Below are the minimum direct gap and minimum optical phonon frequency of 11 crystals of space group R-3m that contain oxygen. None of these values is measured: each was calculated with PBEsol, using the unnamed code.

```json
[
  {"crystal": "Sr3Nb2O8", "minimum direct gap (eV)": 4.28, "min. optical phonon at Γ (cm⁻¹)": -106.66},
  {"crystal": "Sr3Ta2O8", "minimum direct gap (eV)": 4.16, "min. optical phonon at Γ (cm⁻¹)": -104.50},
  {"crystal": "LiScO2", "minimum direct gap (eV)": 3.84, "min. optical phonon at Γ (cm⁻¹)": -131.16},
  {"crystal": "Sr3V2O8", "minimum direct gap (eV)": 3.82, "min. optical phonon at Γ (cm⁻¹)": -77.01},
  {"crystal": "LaAgO2", "minimum direct gap (eV)": 2.97, "min. optical phonon at Γ (cm⁻¹)": 86.55},
  {"crystal": "KAsO2", "minimum direct gap (eV)": 1.71, "min. optical phonon at Γ (cm⁻¹)": -221.36},
  {"crystal": "AlGaAu2O4", "minimum direct gap (eV)": 1.68, "min. optical phonon at Γ (cm⁻¹)": 55.80},
  {"crystal": "GaCuO2", "minimum direct gap (eV)": 1.66, "min. optical phonon at Γ (cm⁻¹)": 130.48},
  {"crystal": "Na3AgO2", "minimum direct gap (eV)": 1.60, "min. optical phonon at Γ (cm⁻¹)": -63.48},
  {"crystal": "GaIn3Cd2O8", "minimum direct gap (eV)": 1.04, "min. optical phonon at Γ (cm⁻¹)": 85.02},
  {"crystal": "CoAgO2", "minimum direct gap (eV)": 0.42, "min. optical phonon at Γ (cm⁻¹)": 89.66}
]
```

Crystals with a larger minimum direct gap tend to have a lower minimum optical phonon frequency, although the trend is not perfect. The trend does not hold everywhere. Compare Sr3Ta2O8 and KAsO2, with a minimum direct gap of 4.16 eV and 1.71 eV respectively. Although Sr3Ta2O8 has the larger minimum direct gap, its minimum optical phonon frequency of -104.50 cm⁻¹ is higher than the -221.36 cm⁻¹ found for KAsO2. A further exception is LaAgO2 compared with Na3AgO2: LaAgO2 has the larger minimum direct gap (2.97 eV against 1.60 eV), yet its minimum optical phonon frequency is higher (86.55 cm⁻¹ against -63.48 cm⁻¹). Of the crystals in the table, 3 contain gallium. Their mean minimum optical phonon frequency is 90.43 cm⁻¹, whereas that of the rest is -66.00 cm⁻¹. Although the minimum direct gap of KAsO2 (1.71 eV) is almost equal to that of AlGaAu2O4 (1.68 eV), their minimum optical phonon frequencies differ clearly, at -221.36 cm⁻¹ and 55.80 cm⁻¹. When reading the phonon frequencies, treat any negative value as an imaginary frequency. Such a frequency indicates that this form of the structure is not stable.